**Sheets that contain bismuth: effective electron mass and mean nearest-neighbour distance**

This table gathers calculated effective electron mass and mean nearest-neighbour distance for 13 sheets that contain bismuth. The calculations were done in VASP 6.6.1 with PBE+D3(BJ).

```
crystal               form  electron mass (mₑ)  mean nearest-neighbour distance (Å)
BiSbSe2I2     single layer                0.27                                2.846
ScBiSb2Te6    single layer                0.26                                2.955
BiTeCl            2 layers                0.18                                2.970
Bi2Sb2Te3S3       2 layers                0.12                                2.771
Bi2Sb2Te3Se3      2 layers                0.11                                2.934
BiSbTe2S          2 layers                0.11                                2.962
Bi2Sb2Te4SeS  single layer                0.11                                2.932
Bi4Sb2Te6Se3  single layer                0.10                                2.986
BiSbTe2Se     single layer                0.10                                2.984
BiSb5Te6Se3       2 layers                0.09                                2.984
Bi5SbTe9          2 layers                0.08                                3.068
Bi2Te2S           3 layers                0.08                                2.973
Bi2Te2Se          3 layers                0.08                                3.055
```

Bi5SbTe9 has the largest mean nearest-neighbour distance here, 3.068 Å, while Bi2Sb2Te3S3 has the smallest mean nearest-neighbour distance, 2.771 Å. On the whole, the effective electron mass goes down as the mean nearest-neighbour distance goes up: where the mean nearest-neighbour distance is larger, the effective electron mass tends to be smaller.

Not every pair fits. BiTeCl has a mean nearest-neighbour distance of 2.970 Å and Bi2Sb2Te3Se3 one of 2.934 Å, so the mean nearest-neighbour distance of BiTeCl is larger, but the effective electron mass of BiTeCl is larger: 0.18 mₑ, compared with 0.11 mₑ for Bi2Sb2Te3Se3. A similar mean nearest-neighbour distance does not mean a similar effective electron mass: BiTeCl has 2.970 Å and Bi2Te2S has 2.973 Å, but their effective electron masses are 0.18 mₑ and 0.08 mₑ.